# Record of minimum direct gap and electron affinity for films that contain gallium

This entry records the minimum direct gap and electron affinity of 7 films that contain gallium. The values came from PBE calculations run in the unnamed plane-wave code.

\begin{tabular}{lrrrr}
\hline
crystal & crystal structure & film & minimum direct gap (eV) & electron affinity (eV) \\
\hline
Ga2BiSb(11-20) & R3m & 9.0 Å & 0.440 & 4.0 \\
GaInAsN(11-20) & – & 7 Å, As at the surface & 0.454 & 4.4 \\
GaIn3As4(11-20) & R3m & 10.8 Å & 0.636 & 4.2 \\
Ga5In10As11P4(11-20) & – & 11 Å, P at the surface & 0.672 & 4.3 \\
Ga3InSb2As2(11-20) & P3m1 & 4.3 Å & 1.494 & 3.7 \\
GaAlP2(11-20) & P3m1 & 11.7 Å & 1.807 & 4.1 \\
Ga2O3(11-20) & R-3 & 10.2 Å & 2.080 & 5.6 \\
\hline
\end{tabular}

The electron affinity and the minimum direct gap did not follow each other in any clear way here. Ga2O3(11-20) came out with the largest minimum direct gap (2.080 eV), while Ga2BiSb(11-20) had the smallest minimum direct gap (0.440 eV).